# Films that contain lanthanum: density of states near the Fermi level and work function

Listed: density of states near the Fermi level and work function of 15 films that contain lanthanum. All values were calculated with PBEsol in Quantum ESPRESSO.

| crystal | crystal structure | film | DOS within 0.2 eV of the Fermi level (states/eV per atom) | work function (eV) |
|---|---|---|---|---|
| BaSrLa2(11-20) | – | 8 Å, Ba at the surface | 1.855 | 2.45 |
| LaFeGe3(100) | I4mm | 8.6 Å | 0.685 | 3.96 |
| LaNi2B2C(100) | I4/mmm | 5.6 Å | 0.472 | 3.87 |
| LaIn3(111) | Cu3Au type | 8.1 Å | 0.899 | 3.58 |
| LaMnSi(100) | P4/nmm | 8.0 Å | 0.982 | 2.93 |
| La2HgSi2Pb(010) | Imm2 | 4.6 Å | 0.536 | 2.91 |
| LaTiO3(001) | Pnma | 8.3 Å | 0.479 | 2.69 |
| LaB6(110) | Pm-3m | 8.8 Å | 0.301 | 5.02 |
| LaMn2Si2(101) | I4/mmm | 3.7 Å | 0.850 | 4.74 |
| LaPd2Sb2(100) | P4/nmm | 9.3 Å | 0.542 | 4.15 |
| LaInPd2(10-10) | P6_3/mmc | 4.0 Å | 0.726 | 3.28 |
| La2BiO2(101) | I4/mmm | 7.7 Å | 0.336 | 2.17 |
| LaPd2Ge2(100) | I4/mmm | 4.3 Å | 0.831 | 4.07 |
| LaNiSi2(001) | Cmcm | 8.2 Å | 0.631 | 3.88 |
| La2CdHg(110) | – | 11 Å, Hg at the surface | 1.124 | 3.00 |

The density of states near the Fermi level ranges from 0.301 states/eV per atom for LaB6(110) to 1.855 states/eV per atom for BaSrLa2(11-20). The density of states near the Fermi level does not follow the work function in any clear way here.